Calculated minimum direct gap and mean nearest-neighbour distance of crystals that contain phosphorus

We report the minimum direct gap and mean nearest-neighbour distance of 9 crystals that contain phosphorus, calculated at the PBE+D3(BJ) level with SIESTA.

| crystal | minimum direct gap (eV) | mean nearest-neighbour distance (Å) |
|---|---|---|
| ZnCdP2S6 (C2) | 2.5 | 2.178 |
| GaAlP2 (P-4m2) | 1.7 | 2.369 |
| Al2Ga2AsP3 (Fmm2) | 1.6 | 2.377 |
| ZnSnP2 (I-42d) | 0.9 | 2.422 |
| AlInP2 (P-4m2) | 1.8 | 2.426 |
| AlInP2 (F-43m) | 1.3 | 2.427 |
| GaInP2 (P3m1) | 0.7 | 2.440 |
| Ga5As4P (R3m) | 0.6 | 2.441 |
| GaInAsP (I2_12_12_1) | 0.6 | 2.459 |

A larger mean nearest-neighbour distance is, for the most part, accompanied by a smaller minimum direct gap. One exception is AlInP2 (P-4m2) relative to Al2Ga2AsP3. The mean nearest-neighbour distance is 2.426 Å for AlInP2 (P-4m2) and 2.377 Å for Al2Ga2AsP3, but the minimum direct gap of AlInP2 (P-4m2), 1.8 eV, is larger than the 1.6 eV of Al2Ga2AsP3. ZnSnP2 and AlInP2 (P-4m2) have nearly the same mean nearest-neighbour distance (2.422 Å and 2.426 Å) but clearly different values of the minimum direct gap (0.9 eV and 1.8 eV).